Listed below are surface energy and band gap of 15 films that contain mercury. All values were calculated with PBEsol using Quantum ESPRESSO 7.5.

\begin{tabular}{lrrrr}
\hline
crystal & crystal structure & film & surface energy (J/m²) & band gap (eV) \\
\hline
Cd3HgTe4(010) & Cm & 6.9 Å & 0.23 & 1.6 \\
HgSnN2(11-20) & P3m1 & 3.5 Å & 0.56 & 0.0 \\
HgS(110) & zinc blende & 14.6 Å & 0.24 & 0.3 \\
CdHg4Te5(11-20) & R3m & 6.9 Å & 0.21 & 0.8 \\
HgTe(110) & zinc blende & 11.5 Å & 0.19 & 0.4 \\
ZnCd2Hg2S5(100) & Imm2 & 4.1 Å & 0.29 & 1.6 \\
HgPbTeS(11-20) & R3m & 7.2 Å & 0.21 & 1.1 \\
Cd3Hg2Se5(100) & I-4m2 & 6.5 Å & 0.30 & 1.0 \\
Hg5Se4S(11-20) & R3m & 4.3 Å & 0.16 & 1.1 \\
ZnHgO2(11-20) & P3m1 & 5.0 Å & 0.42 & 1.5 \\
Hg3Te2Se(100) & I-4m2 & 9.0 Å & 0.17 & 0.5 \\
CdHgS2(10-10) & P6\_3mc & 3.6 Å & 0.25 & 1.2 \\
NaHg(001) & Cmcm & 7.7 Å & 0.34 & 0.0 \\
CaHg(110) & CsCl type & 7.9 Å & 0.70 & 0.0 \\
ZnBeHgTe3(010) & Cm & 6.4 Å & 0.31 & 1.5 \\
\hline
\end{tabular}

The surface energy is highest for CaHg(110) and lowest for Hg5Se4S(11-20). The table shows no clear tendency connecting band gap with surface energy. The 6 crystals that contain tellurium have a mean surface energy of 0.22 J/m², the others one of 0.36 J/m².